Below are change in volume per atom and distance to the site's neighbours of 10 cobalt-doped crystals, calculated with LDA using CP2K.

| crystal | crystal structure | defect | change in volume (%) | mean distance to neighbours (Å) |
|---|---|---|---|---|
| Si4Ge3C | R3m | Co-doped, cell of 32 atoms | −2.04 | 1.773 |
| ZnGa2O4 | spinel | Co-doped, cell of 28 atoms | −1.43 | 1.909 |
| AlN | zinc blende | Co-doped, cell of 54 atoms | 0.19 | 1.916 |
| Si5Sn | P3m1 | Co-doped, cell of 24 atoms | −2.38 | 2.175 |
| CaF2 | fluorite | Co-doped, cell of 24 atoms | −3.42 | 2.196 |
| Ge | P6_3/mmc | Co-doped, cell of 48 atoms | −0.93 | 2.227 |
| Si13Sn | R3 | Co-doped, cell of 28 atoms | −1.62 | 2.241 |
| NiSi2 | fluorite | Co-doped, cell of 24 atoms | −1.06 | 2.279 |
| GaInSe2 | R3m | Co-doped, cell of 28 atoms | −1.34 | 2.357 |
| Sb | R-3m | Co-doped, cell of 32 atoms | −3.78 | 2.624 |

Co-doped Sb and Co-doped Si4Ge3C mark the two ends of the range in distance to the site's neighbours, with 2.624 Å and 1.773 Å. Across these crystals, knowing the distance to the site's neighbours says little about the change in volume per atom. Similar distances to the site's neighbours (2.196 Å for Co-doped CaF2, 2.227 Å for Co-doped Ge) do not bring similar changes in volume per atom here: −3.42 % against −0.93 %.